# Computed values of mean nearest-neighbour distance and surface energy for films with (110) faces

I used UPET with PET-OMat-S+D3(BJ) to calculate the mean nearest-neighbour distance and surface energy for 10 films with (110) faces. The table gives the values I obtained.

```
crystal       crystal structure    film  mean nearest-neighbour distance (Å)  surface energy (J/m²)
SiO2(110)                   I-4  12.3 Å                                 1.61                  1.696
MgSiN2(110)               I-42d   8.2 Å                                 1.79                  2.533
VCrO4(110)                 Cmcm   4.6 Å                                 1.82                  0.624
ZnS(110)            zinc blende  17.1 Å                                 2.31                  0.690
CdS(110)            zinc blende  14.6 Å                                 2.51                  0.560
GaSb(110)           zinc blende  17.1 Å                                 2.65                  0.667
CdSiBi2(110)              I-42d   4.6 Å                                 2.68                  0.421
HgTe(110)           zinc blende   4.6 Å                                 2.77                  0.233
CdTe(110)           zinc blende   7.0 Å                                 2.80                  0.378
NaI(110)              rock salt   6.8 Å                                 3.14                  0.344
```

In general I found that a higher surface energy goes together with a smaller mean nearest-neighbour distance, but not in every case. An example that breaks the pattern is MgSiN2(110) compared with SiO2(110). Its surface energy (2.533 J/m²) is higher than that of SiO2(110) (1.696 J/m²), and still its mean nearest-neighbour distance (1.79 Å) is larger than the 1.61 Å of SiO2(110). For the 3 crystals that contain silicon, I got a mean surface energy of 1.550 J/m², compared with 0.499 J/m² for all other crystals in the table. I found the highest surface energy for MgSiN2(110), at 2.533 J/m², while the lowest belongs to HgTe(110), at 0.233 J/m².